**The elastic constant C44 and volume per atom of crystals that contain niobium**

What follows is a table of 8 crystals that contain niobium with their elastic constant C44 and volume per atom, each value calculated with MACE-MPA-0 in MACE.

| crystal | structure | C44 (GPa) | volume per atom (Å³) |
|---|---|---|---|
| Ti2TaNbRu4 | P4/mmm | 54.03 | 15.2 |
| TaNb3N4 | P3m1 | 40.50 | 12.9 |
| TaNbIn2Fe4 | R-3m | 68.71 | 14.8 |
| NbCr3N4 | P4/mmm | 24.76 | 9.5 |
| NbRuSi | half-Heusler | 97.51 | 17.7 |
| Ta3Nb4WC4 | P3m1 | 88.63 | 13.8 |
| NaNbO3 | R3c | 31.92 | 12.6 |
| Nb3In | Pm-3n | 56.82 | 18.9 |

The largest volume per atom belongs to Nb3In and the smallest volume per atom belongs to NbCr3N4, with values of 18.9 Å³ and 9.5 Å³. The elastic constant C44 follows the volume per atom fairly well, in the sense that crystals whose volume per atom is larger mostly have a higher elastic constant C44 too. An example that does not follow the pattern is Ti2TaNbRu4, whose volume per atom of 15.2 Å³ exceeds the 13.8 Å³ of Ta3Nb4WC4, while the elastic constant C44 of Ti2TaNbRu4 (54.03 GPa) is lower than that of Ta3Nb4WC4 (88.63 GPa).